Here are 15 point defects in crystals that contain silicon. For each I give the maximum gap near the Fermi level, distance to the site's neighbours, change in volume per atom and maximum atomic spin moment as I calculated them at the r2SCAN level with the unnamed plane-wave code.

```
crystal     crystal structure                      defect  max. gap near the Fermi level (eV)  mean distance to neighbours (Å)  change in volume (%)  max. spin moment of an atom (μB)
BaSi2                    Pnma                    6.25% Cl                                 0.3                             3.15                   0.7                             0.127
SiB3                     Imma  Tl-doped, cell of 64 atoms                                 0.5                             2.18                   1.8                             0.130
Cu2SiS3                Cmc2_1  Cd-doped, cell of 36 atoms                                 0.5                             2.53                   2.5                             0.205
ZnAg2SiO4                  Pc  Cu-doped, cell of 32 atoms                                 0.7                             1.97                  −0.3                             0.650
Cd2Si2As3P                 C2  Ge-doped, cell of 32 atoms                                 0.8                             2.50                   1.0                             0.205
MnSiN2                 Pna2_1  Sb-doped, cell of 32 atoms                                 0.9                             2.07                   3.8                             3.913
SiC                  wurtzite                    2.78% Au                                 1.2                             2.13                   1.3                             0.429
BeAg2SiS4                 I-4  Sb-doped, cell of 40 atoms                                 1.2                             2.51                   2.7                             0.131
Ni2SiO4                spinel  Cl-doped, cell of 28 atoms                                 1.9                             2.12                   5.1                             1.659
In2Si2O7                 C2/m  Pb-doped, cell of 33 atoms                                 2.3                             2.36                   1.9                             0.209
SiO2                    I-42d                    12.5% Fe                                 2.5                             1.76                   0.7                             3.096
Si5GeN8                   I-4                      10% In                                 3.3                             2.09                   4.6                             0.085
Mg2SiO4                 P-3m1                      25% In                                 4.3                             2.03                   4.0                             0.264
MgSiN2                 Pna2_1   B-doped, cell of 32 atoms                                 4.3                             1.61                  −1.9                             0.262
Si3N4                    P31c  Mg-doped, cell of 28 atoms                                 4.7                             1.97                   3.3                             0.460
```

Mg-doped Si3N4 comes out on top in maximum gap near the Fermi level at 4.7 eV, while BaSi2 with 6.25% Cl sits at the bottom with 0.3 eV. There is a loose tendency for crystals with a larger distance to the site's neighbours to have a smaller maximum gap near the Fermi level.

An exception I noticed is Pb-doped In2Si2O7: its distance to the site's neighbours of 2.36 Å is above the 1.97 Å of Cu-doped ZnAg2SiO4, but its maximum gap near the Fermi level, 2.3 eV, is larger than the 0.7 eV I get for Cu-doped ZnAg2SiO4. With a distance to the site's neighbours of 2.13 Å, SiC with 2.78% Au is close to Si5GeN8 with 10% In at 2.09 Å. Their maximum gaps near the Fermi level, though, are 1.2 eV and 3.3 eV. If I take only the 4 crystals that contain nitrogen, the maximum gap near the Fermi level averages 3.3 eV. The others average 1.5 eV.